**Computed lattice parameter a and electron mean free path at 300 K: crystals of space group Fd-3m**

The table lists lattice parameter a and electron mean free path at 300 K for 10 crystals of space group Fd-3m, calculated with r2SCAN in the unnamed code.

```
crystal,a (Å),electron mean free path at 300 K (nm)
NaIn,7.33,18.22
LiAl,6.34,15.56
WMo,6.32,14.86
Zr2C,9.43,13.28
LiCd,6.67,13.05
LiZn,6.10,12.19
TaW,6.45,10.29
Ti2C,8.62,9.36
VW,6.15,7.72
TiW,6.35,2.50
```

Here the lattice parameter a says little about the electron mean free path at 300 K. For WMo and TiW the lattice parameter a is close, 6.32 Å and 6.35 Å, while the electron mean free path at 300 K is clearly apart, 14.86 nm and 2.50 nm.